The table lists 7 chromium-doped crystals that contain sulfur with their distance to the site's neighbours, gap between filled and empty levels and change in volume per atom, calculated with GFN1-xTB in tblite.

```
crystal     crystal structure                      defect  mean distance to neighbours (Å)  gap between filled and empty levels (eV)  change in volume (%)
W2SeS3                   C2/m  Cr-doped, cell of 24 atoms                           2.3663                                       0.8                 -2.14
WMoSe2S2                 P3m1  Cr-doped, cell of 24 atoms                           2.4001                                       0.7                 -1.82
WMoSeS3                  P3m1  Cr-doped, cell of 24 atoms                           2.3764                                       0.6                 -2.69
W2Mo2Se3S5                 Cm  Cr-doped, cell of 24 atoms                           2.3658                                       0.6                 -2.71
WMo3Se6S2                  Cm  Cr-doped, cell of 24 atoms                           2.4185                                       0.5                 -2.93
WMoSe3S                  P3m1  Cr-doped, cell of 24 atoms                           2.4028                                       0.3                 -2.79
WSeS                    P-6m2  Cr-doped, cell of 36 atoms                           2.4093                                       0.2                 -1.48
```

The gap between filled and empty levels ranges from 0.2 eV for Cr-doped WSeS to 0.8 eV for Cr-doped W2SeS3. Where the distance to the site's neighbours is larger, the gap between filled and empty levels is mostly smaller. Against the tendency, the gap between filled and empty levels of Cr-doped WMoSe2S2 is larger than that of Cr-doped W2Mo2Se3S5 (0.7 eV against 0.6 eV), although Cr-doped WMoSe2S2 has the larger distance to the site's neighbours (2.4001 Å against 2.3658 Å).